Using MACE 0.3.16 with MACE-MPA-0, the change in volume per atom and distance to the site's neighbours were calculated for 12 point defects in crystals that contain sulfur, and the table below presents them side by side.

| crystal | crystal structure | defect | change in volume (%) | mean distance to neighbours (Å) |
|---|---|---|---|---|
| Ge2TeS | Pm | 25% Sb | -1.73 | 2.88 |
| SnS2 | Fd-3m | 6.25% Cu | -0.80 | 2.44 |
| Cd4TeSe2S | Pm | 12.5% As, +2.25% biaxial strain in the (010) plane | -0.02 | 2.61 |
| Pb4Se3S | P4/mmm | 6.25% Au | 0.04 | 3.03 |
| In2Ag2Se3S | C2 | Cd-doped, cell of 32 atoms | 0.07 | 2.66 |
| Zn3SO6 | R3 | Cu-doped, cell of 40 atoms | 0.49 | 2.18 |
| KCrP2S7 | C2 | 4.76% As | 0.49 | 2.24 |
| CdS | wurtzite | 5.56% Br | 1.41 | 2.89 |
| Zn3CdS4 | P3m1 | 4.17% Bi | 1.70 | 2.63 |
| CdCuAgSiS4 | I-4 | Cl-doped, cell of 32 atoms | 1.71 | 2.90 |
| ZnCd2HgS4 | P3m1 | 25% As | 2.25 | 2.67 |
| Cu3AsS4 | Pmn2_1 | Mg-doped, cell of 32 atoms | 2.25 | 2.48 |

Pb4Se3S with 6.25% Au stands out with a distance to the site's neighbours of 3.03 Å, the largest in the table, while the distance to the site's neighbours of Cu-doped Zn3SO6, at 2.18 Å, is the smallest. Knowing the distance to the site's neighbours of a crystal in this table tells us little about its change in volume per atom, since the two are not related in any evident way. A close similarity in distance to the site's neighbours does not guarantee one in change in volume per atom. Cd-doped In2Ag2Se3S (2.66 Å) and Zn3CdS4 with 4.17% Bi (2.63 Å) are a case in point, with a change in volume per atom of 0.07 % and 1.70 %.